## Crystals of space group C2/m: formation energy and density of states near the Fermi level

For 7 crystals of space group C2/m, the formation energy and density of states near the Fermi level given here were computed with LDA, using Quantum ESPRESSO. The mean atomic mass needs no calculation of this kind, since it is fixed by the formula of each crystal.

| crystal | formation energy (eV/atom) | mean atomic mass (u) | DOS within 0.2 eV of the Fermi level (states/eV per atom) |
|---|---|---|---|
| Ti2FeS4 | −1.422 | 40 | 0.51 |
| CoSi | −0.651 | 44 | 0.37 |
| TiMo | −0.101 | 72 | 1.36 |
| Ti4ZnPt | −0.452 | 75 | 0.87 |
| Zr4ZnPt | −0.464 | 104 | 0.70 |
| CdNiPt2 | −0.111 | 140 | 0.98 |
| Hf4ZnPt | −0.485 | 162 | 0.62 |

There is a broad tendency for the formation energy to follow the density of states near the Fermi level, so that a higher density of states near the Fermi level mostly comes with a higher formation energy. Not every pair follows it, however. For Ti2FeS4 the density of states near the Fermi level is 0.51 states/eV per atom and for CoSi it is 0.37 states/eV per atom, so Ti2FeS4 has the higher density of states near the Fermi level, but its formation energy of −1.422 eV/atom is lower than the −0.651 eV/atom found for CoSi. Replacing one element by the next one down its group lowers the formation energy at every step: Ti4ZnPt −0.452 eV/atom, Zr4ZnPt −0.464 eV/atom, Hf4ZnPt −0.485 eV/atom.